Calculated outward shift of the neighbours, defect formation energy and density of states near the Fermi level of point defects in crystals that contain tantalum

Using VASP at the PBE level, we obtain the outward shift of the neighbours, defect formation energy and density of states near the Fermi level of 9 point defects in crystals that contain tantalum, listed in the table.

| crystal | crystal structure | defect | mean outward shift of neighbours (Å) | defect formation energy (eV) | DOS within 0.4 eV of the Fermi level (states/eV per atom) |
|---|---|---|---|---|---|
| TiTaNbC3 | P2/m | Ti vacancy, cell of 23 atoms | 0.1 | 6.0 | 0.28 |
| TiTaNb2C4 | P2/m | Nb vacancy (site 1 of 2), cell of 31 atoms | 0.0 | 4.9 | 0.28 |
| TaSi2 | Fddd | Ta vacancy, cell of 35 atoms | -0.1 | 3.1 | 0.31 |
| TaW2Si6 | Fmmm | Si-on-W antisite, cell of 27 atoms | 0.0 | 3.7 | 0.27 |
| TaNbN2 | Imm2 | Ta vacancy, cell of 31 atoms | 0.1 | 3.4 | 0.23 |
| TaNbCN | R3m | Ta-on-Nb antisite, cell of 28 atoms | 0.0 | 0.1 | 0.31 |
| TaSiC2 | P3m1 | C-on-Si antisite (site 1 of 2), +1.5% biaxial strain in the (0001) plane, cell of 32 atoms | -0.2 | 5.0 | 0.29 |
| TiTaRu2 | P4/mmm | Ta vacancy, cell of 31 atoms | 0.0 | 1.0 | 0.49 |
| TiTaAl3Ag | Amm2 | Ti-on-Ta antisite, cell of 36 atoms | 0.0 | -0.6 | 0.53 |

The Ti vacancy in TiTaNbC3 has the highest defect formation energy in the table (6.0 eV), and the Ti-on-Ta antisite in TiTaAl3Ag has the lowest defect formation energy (-0.6 eV). In most cases a higher density of states near the Fermi level comes with a lower defect formation energy. A case that does not fit is the comparison of the C-on-Si antisite in TaSiC2 (density of states near the Fermi level 0.29 states/eV per atom, defect formation energy 5.0 eV) with the Ta vacancy in TaNbN2 (density of states near the Fermi level 0.23 states/eV per atom, defect formation energy 3.4 eV), where the higher density of states near the Fermi level is accompanied by a higher defect formation energy. The defects are neutral, and their energies refer to atoms exchanged with the pure elements.